# Calculated maximum shift of a host atom and defect formation energy of point defects in crystals that contain zirconium

Calculated values of the maximum shift of a host atom and defect formation energy are reported here for 13 point defects in crystals that contain zirconium. All calculations were carried out in MACE at the MACE-MPA-0 level.

```
crystal        crystal structure                                                                       defect  max. shift of a host atom (Å)  defect formation energy (eV)
ZrHfO4                     I-4m2                                                 Zr vacancy, cell of 29 atoms                          0.234                        15.580
ZrHf2Si4SnO16               Immm                                   Si vacancy (site 2 of 2), cell of 23 atoms                          0.591                        12.103
Zr3Ni3Sb4                  I-43d                                            Sb interstitial, cell of 41 atoms                          0.863                         3.831
ZrHf3O8                    P-4m2                                            Zr interstitial, cell of 49 atoms                          0.309                         2.635
Zr3Se2S4                       –                                          Se vacancy, sheet, cell of 26 atoms                          0.343                         2.063
Zr4Hf4C3N5                    Cm                          C vacancy (next to 3 Hf and 3 Zr), cell of 31 atoms                          0.096                         1.923
ZrZn                   CsCl type                                                 Zr vacancy, cell of 31 atoms                          0.160                         1.918
ZrSiS                       Cmme        Si vacancy, +1.6% biaxial strain in the (110) plane, cell of 23 atoms                          0.058                         1.889
ZrTiSi2                   Pmc2_1                                          Ti-on-Zr antisite, cell of 32 atoms                          0.070                         0.402
Zr3Sn                      Pm-3n                                          Zr-on-Sn antisite, cell of 32 atoms                          0.021                         0.356
ZrHfC2                      R-3m  Zr-on-Hf antisite, +1% biaxial strain in the (0001) plane, cell of 32 atoms                          0.018                         0.282
Zr3HfN4                    Pm-3m                                          Hf-on-Zr antisite, cell of 32 atoms                          0.050                        -0.205
ZrHfGe2O8                    I-4                            Zr-on-Ge antisite (site 2 of 2), cell of 24 atoms                          0.207                        -4.343
```

The smallest maximum shift of a host atom was calculated for the Zr-on-Hf antisite in ZrHfC2 and the largest for the Sb interstitial in Zr3Ni3Sb4, with values of 0.018 Å and 0.863 Å respectively. Where the defect formation energy is higher, the maximum shift of a host atom is mostly larger too. An exception is found in the Si vacancy in ZrSiS and the Zr-on-Ge antisite in ZrHfGe2O8: the defect formation energy of the Si vacancy in ZrSiS is higher (1.889 eV against -4.343 eV), yet its maximum shift of a host atom is smaller (0.058 Å against 0.207 Å). A deviation of the same kind is observed for the Zr vacancy in ZrHfO4 relative to the Sb interstitial in Zr3Ni3Sb4. The defect formation energy of the Zr vacancy in ZrHfO4 is higher, at 15.580 eV against 3.831 eV, but a smaller maximum shift of a host atom is obtained for it (0.234 Å against 0.863 Å).

The energies listed are those of neutral defects, with the atoms added or removed taken from or given to the pure elements.